The table below lists the density of states near the Fermi level, work function and surface energy of 8 films that contain aluminium, calculated with PBEsol in VASP.

\begin{tabular}{lrrrrr}
\hline
crystal & crystal structure & film & DOS within 0.2 eV of the Fermi level (states/eV per atom) & work function (eV) & surface energy (J/m²) \\
\hline
Al3NiCu2(10-10) & P-3m1 & 14.3 Å & 0.263 & 4.561 & 1.55 \\
AlPt(110) & P4/mmm & 13.5 Å & 0.319 & 4.840 & 1.03 \\
Al2CuAg(110) & P4mm & 5.9 Å & 0.383 & 4.453 & 1.21 \\
YAlSi(110) & Cmcm & 14.8 Å & 0.457 & 4.052 & 1.59 \\
Al3Ni2Au3(110) & P4mm & 4.6 Å & 0.560 & 4.716 & 1.09 \\
Al3CoNi2(10-10) & P-3m1 & 17.5 Å & 0.639 & 4.481 & 2.25 \\
MnAl(101) & P4/mmm & 6.4 Å & 0.772 & 4.681 & 2.02 \\
AlCo2(11-20) & P-3m1 & 7.9 Å & 1.121 & 4.926 & 2.38 \\
\hline
\end{tabular}

At 1.121 states/eV per atom, AlCo2(11-20) has the highest density of states near the Fermi level in the table, and Al3NiCu2(10-10), at 0.263 states/eV per atom, has the lowest. Crystals with a higher density of states near the Fermi level generally have a higher surface energy as well. Against this tendency, the surface energy of Al3Ni2Au3(110) is lower than that of Al3NiCu2(10-10), 1.09 J/m² as opposed to 1.55 J/m², even though Al3Ni2Au3(110) has the higher density of states near the Fermi level of the two (0.560 states/eV per atom as opposed to 0.263 states/eV per atom).